# Crystals that contain zirconium: longitudinal speed of sound and bulk modulus

Calculations with SevenNet-0 in SevenNet 0.13.0 gave longitudinal speed of sound and bulk modulus for 15 crystals that contain zirconium, as tabulated below.

```
crystal       structure  longitudinal speed of sound (km/s)  bulk modulus (GPa)
ZrSn3TeS7           R3m                                3.29                  29
ZrHfS2O2           Cmmm                                5.75                 128
ZrHfSi4            P2/c                                5.52                 130
Zr2VRu3Si3         Amm2                                5.75                 185
Zr4NbN5            Immm                                7.34                 276
ZrW2MoN4           P2/m                                6.54                 355
Sr2ZrHfO6          P4mm                                6.19                 148
ZrHfTiGeO8          I-4                                6.40                 203
ZrHf2TiSi4           Pm                                5.52                 147
ZrHfTi2Si4           Pm                                6.06                 140
Ca2ZrRuO6          C2/m                                6.97                 155
ZrZn2       cubic Laves                                4.55                 112
ZrTiPb2O6        P4/mmm                                5.79                 164
ZrHfS3O            Amm2                                5.31                  96
ZrHf2NbO8           R3m                                6.56                 235
```

Crystals with a higher bulk modulus mostly have a higher longitudinal speed of sound as well. Zr2VRu3Si3 and Sr2ZrHfO6 do not fit this pattern. Bulk modulus is higher for Zr2VRu3Si3 (185 GPa against 148 GPa), while its longitudinal speed of sound is lower (5.75 km/s against 6.19 km/s). The same deviation appears for ZrHfTiGeO8 and Ca2ZrRuO6. With 203 GPa against 155 GPa, the bulk modulus of ZrHfTiGeO8 is higher. Its longitudinal speed of sound, 6.40 km/s, is nevertheless lower than that of Ca2ZrRuO6, 6.97 km/s. The 3 crystals that contain sulfur have a mean longitudinal speed of sound of 4.78 km/s. The others average 6.10 km/s. At the top of the longitudinal speed of sound range is Zr4NbN5 with 7.34 km/s. At the bottom is ZrSn3TeS7 with 3.29 km/s.